# Calculated band gaps for a set of crystals of space group I-4

I calculated the band gaps of 16 crystals of space group I-4 with HSEsol in VASP. The results are in the table. The geometries come from a prior relaxation with PBEsol. The mean atomic masses are taken from the formulas and were not calculated.

| crystal | mean atomic mass (u) | band gap (eV) |
|---|---|---|
| GeSnTe4 | 116.96 | 0.259 |
| Tl2CdTe4 | 147.37 | 0.408 |
| ZnCu2GeSe4 | 72.62 | 0.952 |
| LiZnPTe4 | 87.67 | 1.019 |
| Si9Ge | 32.54 | 1.074 |
| Cd2GeSnP4 | 67.51 | 1.417 |
| MgCu2SnS4 | 49.79 | 1.433 |
| GaInCu2S4 | 54.98 | 1.634 |
| ZnGaInTe4 | 108.62 | 1.671 |
| Cd4SiSnO8 | 51.74 | 2.439 |
| GaCuI4 | 106.81 | 2.757 |
| AlPS4 | 31.03 | 3.221 |
| VBO4 | 20.96 | 4.322 |
| RbKTc2O8 | 37.21 | 4.842 |
| ZrHf2TiO8 | 52.01 | 5.012 |
| LiSiBO4 | 15.69 | 8.379 |

The band gap is largest for LiSiBO4 (8.379 eV) and smallest for GeSnTe4 (0.259 eV). There is a tendency for the mean atomic mass to be lower in crystals whose band gap is larger.

Not every pair follows the tendency. GaCuI4 has a larger band gap than Si9Ge (2.757 eV against 1.074 eV), yet its mean atomic mass of 106.81 u is higher than the 32.54 u of Si9Ge. ZnGaInTe4 is another exception. Its band gap is larger than that of ZnCu2GeSe4 (1.671 eV against 0.952 eV), yet its mean atomic mass is higher (108.62 u against 72.62 u). Split the table by whether the crystals contain oxygen: the 5 that do average 4.999 eV in band gap, the others 1.440 eV.

Calculations of this kind do not show whether all of these crystals can be made, and some of them exist only on paper.